## A comparison of crystals with the hcp structure by product of resistivity and mean free path, minimum optical phonon frequency and lattice parameter c

My calculations with PBE in VASP 6.6.1 gave the product of resistivity and mean free path, minimum optical phonon frequency and lattice parameter c of the 10 crystals with the hcp structure shown in the table.

| crystal | resistivity × mean free path (×10⁻¹⁶ Ω m²) | min. optical phonon at Γ (cm⁻¹) | c (Å) |
|---|---|---|---|
| Sr | 29.00 | 41 | 7.0676 |
| Ir | 3.92 | 119 | 4.4623 |
| Co | 6.17 | 147 | 4.0274 |
| Zr | 13.65 | 76 | 5.1850 |
| Rh | 3.76 | 148 | 4.3827 |
| Hf | 13.83 | 81 | 5.0556 |
| Li | 9.67 | 108 | 4.9790 |
| Y | 10.38 | 88 | 5.6736 |
| Ti | 11.76 | 132 | 4.6411 |
| Os | 5.59 | 162 | 4.3468 |

As far as I can see, the minimum optical phonon frequency tends to be lower where the product of resistivity and mean free path is larger, with some exceptions. For Co and Ir, the relation is reversed. The product of resistivity and mean free path of Co is larger (6.17 ×10⁻¹⁶ Ω m² against 3.92 ×10⁻¹⁶ Ω m²), but its minimum optical phonon frequency is higher (147 cm⁻¹ against 119 cm⁻¹). Ti and Li also do not follow the pattern. With 11.76 ×10⁻¹⁶ Ω m², Ti has the larger product of resistivity and mean free path of the two (Li has 9.67 ×10⁻¹⁶ Ω m²), but its minimum optical phonon frequency is higher: 132 cm⁻¹ for Ti and 108 cm⁻¹ for Li. I found the largest product of resistivity and mean free path for Sr, at 29.00 ×10⁻¹⁶ Ω m², while the smallest belongs to Rh, at 3.76 ×10⁻¹⁶ Ω m².